Here are 9 crystals that contain oxygen with their electronic permittivity and elastic constant C44. Every value comes from a PBEsol calculation run in VASP.

| crystal | structure | electronic relative permittivity | C44 (GPa) |
|---|---|---|---|
| YScAl2O6 | P-3m1 | 4.0 | 133.43 |
| YInO3 | R32 | 4.5 | 60.31 |
| La2CdSiO6 | R-3 | 4.9 | 31.38 |
| ZrO2 | P4_2/nmc | 5.6 | 34.25 |
| AlCuO2 | R-3m | 5.7 | 37.93 |
| YAuO2 | R-3m | 5.7 | 8.61 |
| Ta2ZnO6 | P4_2/mnm | 5.7 | 78.82 |
| Li2ScInO4 | I-4m2 | 4.3 | 79.01 |
| ZnSiO3 | R3c | 4.0 | 127.44 |

A higher elastic constant C44 mostly comes with a lower electronic permittivity. Ta2ZnO6 and La2CdSiO6 go against this trend. Ta2ZnO6 has the higher elastic constant C44 (78.82 GPa against 31.38 GPa), yet its electronic permittivity is higher, at 5.7 against 4.9. Although the elastic constant C44 of Ta2ZnO6 (78.82 GPa) is close to that of Li2ScInO4 (79.01 GPa), the two differ clearly in electronic permittivity: 5.7 for Ta2ZnO6, 4.3 for Li2ScInO4.